Elastic constant C11, elastic constant C12, Young's modulus and elastic constant C44 calculated for crystals that contain hafnium

Calculated values of the elastic constant C11, elastic constant C12, Young's modulus and elastic constant C44 are reported for 15 crystals that contain hafnium. All calculations were performed with SevenNet at the SevenNet-l3i5 level.

```
crystal,structure,C11 (GPa),C12 (GPa),Young's modulus (GPa),C44 (GPa)
MgHfInC,P-6m2,157,56.73,83.68,16.8
SrSc2HfGe2,I4mm,89,61.75,66.55,22.2
RbLaHf2O6,P4/mmm,301,77.44,228.13,74.2
Ba2HfGeO6,P4/mmm,282,88.30,246.66,106.5
Ba3HfTi2O9,P-3m1,290,96.17,239.80,93.1
La2HfPbO6,R-3,184,100.06,107.18,37.5
HfNbPb2O6,I4/m,211,122.81,133.07,30.7
Zr2HfNbN4,I-4m2,486,161.65,286.43,79.0
HfTiCrN3,P3m1,297,172.07,178.47,80.6
Hf4TiN5,R-3m,402,176.43,307.47,143.1
Hf3W3Si2C4,P3m1,297,180.61,200.08,113.0
HfTi3VN5,R3m,411,193.60,303.26,133.6
Hf2TiNbN4,I-4m2,474,196.39,275.78,76.3
Zr3HfN4,P4/mmm,403,212.02,312.89,96.7
HfW2C3,P-3m1,465,256.42,236.88,88.5
```

In most cases, the elastic constant C11 is higher where the Young's modulus is higher. One counterexample is found in Ba2HfGeO6, whose Young's modulus is higher than that of RbLaHf2O6 (246.66 GPa against 228.13 GPa) while its elastic constant C11 is lower (282 GPa against 301 GPa). The trend is also broken by Hf4TiN5 and Hf2TiNbN4, since the Young's modulus of Hf4TiN5 (307.47 GPa) is higher than that of Hf2TiNbN4 (275.78 GPa), while the elastic constant C11 of Hf4TiN5 (402 GPa) is lower than that of Hf2TiNbN4 (474 GPa). Similar Young's moduli are obtained for Ba3HfTi2O9 and HfW2C3 (239.80 GPa against 236.88 GPa), whereas their elastic constants C11 are clearly distinct (290 GPa against 465 GPa). A mean Young's modulus of 277.38 GPa is found for the 6 crystals that contain nitrogen, and of 171.34 GPa for the others.